Calculated values of mean nearest-neighbour distance, minimum direct gap and minimum optical phonon frequency for 7 crystals of two elements are collected in the table. All calculations used PBEsol and were run in the unnamed plane-wave code.

```
crystal  structure  mean nearest-neighbour distance (Å)  minimum direct gap (eV)  min. optical phonon at Γ (cm⁻¹)
TiO2        rutile                                1.942                     1.87                             65.8
Mg3As2       Pn-3m                                2.668                     0.71                            −49.2
AsO2          C2/c                                1.848                     2.18                             83.0
In2O3         Pbca                                2.128                     1.04                             58.8
PbS2         Fd-3m                                2.675                     0.30                             27.4
ZrS2      P4_2/nmc                                2.538                     0.79                            −47.4
HfS2        Pca2_1                                2.505                     1.37                             68.1
```

The minimum optical phonon frequency ranges from −49.2 cm⁻¹ for Mg3As2 to 83.0 cm⁻¹ for AsO2. Crystals with a larger minimum direct gap tend to have a higher minimum optical phonon frequency as well. One departure from this trend concerns TiO2 and HfS2. Although the minimum direct gap of TiO2 is larger (1.87 eV versus 1.37 eV), its minimum optical phonon frequency is lower (65.8 cm⁻¹ versus 68.1 cm⁻¹). A mean minimum optical phonon frequency of 69.2 cm⁻¹ is found for the 3 crystals that contain oxygen, compared with −0.3 cm⁻¹ for all others. Imaginary phonon frequencies are given in the table as negative values. Each one indicates an instability of the structure in its present form.